The mean nearest-neighbour distance and isotopically pure lattice thermal conductivity at 300 K given here for 9 crystals of space group Immm are calculated values, obtained with PET-OMAD-S in UPET.

```json
[
  {"crystal": "K2PdSe2", "mean nearest-neighbour distance (Å)": 2.819, "lattice thermal conductivity at 300 K, single isotopes (W/(m K))": 2.0},
  {"crystal": "Cs2PtS2", "mean nearest-neighbour distance (Å)": 2.808, "lattice thermal conductivity at 300 K, single isotopes (W/(m K))": 2.6},
  {"crystal": "K2PtS2", "mean nearest-neighbour distance (Å)": 2.705, "lattice thermal conductivity at 300 K, single isotopes (W/(m K))": 3.0},
  {"crystal": "K2PdS2", "mean nearest-neighbour distance (Å)": 2.701, "lattice thermal conductivity at 300 K, single isotopes (W/(m K))": 3.1},
  {"crystal": "Mg3Cd2O5", "mean nearest-neighbour distance (Å)": 2.139, "lattice thermal conductivity at 300 K, single isotopes (W/(m K))": 6.9},
  {"crystal": "Mg3Zn2O5", "mean nearest-neighbour distance (Å)": 2.106, "lattice thermal conductivity at 300 K, single isotopes (W/(m K))": 9.8},
  {"crystal": "ZrHf2TiO8", "mean nearest-neighbour distance (Å)": 2.010, "lattice thermal conductivity at 300 K, single isotopes (W/(m K))": 7.3},
  {"crystal": "ZrTiGe2O8", "mean nearest-neighbour distance (Å)": 1.928, "lattice thermal conductivity at 300 K, single isotopes (W/(m K))": 10.1},
  {"crystal": "ZrTiSi2O8", "mean nearest-neighbour distance (Å)": 1.837, "lattice thermal conductivity at 300 K, single isotopes (W/(m K))": 9.1}
]
```

With 10.1 W/(m K), the isotopically pure lattice thermal conductivity at 300 K of ZrTiGe2O8 is the highest in the table. That of K2PdSe2, 2.0 W/(m K), is the lowest. A general tendency is observed for the isotopically pure lattice thermal conductivity at 300 K to fall as the mean nearest-neighbour distance rises.

The tendency is not followed by Mg3Zn2O5 and ZrHf2TiO8. Although the mean nearest-neighbour distance of Mg3Zn2O5 is larger (2.106 Å against 2.010 Å), its isotopically pure lattice thermal conductivity at 300 K is higher than that of ZrHf2TiO8 (9.8 W/(m K) against 7.3 W/(m K)). The mean isotopically pure lattice thermal conductivity at 300 K is 8.6 W/(m K) among the 5 crystals that contain oxygen and 2.7 W/(m K) among the others.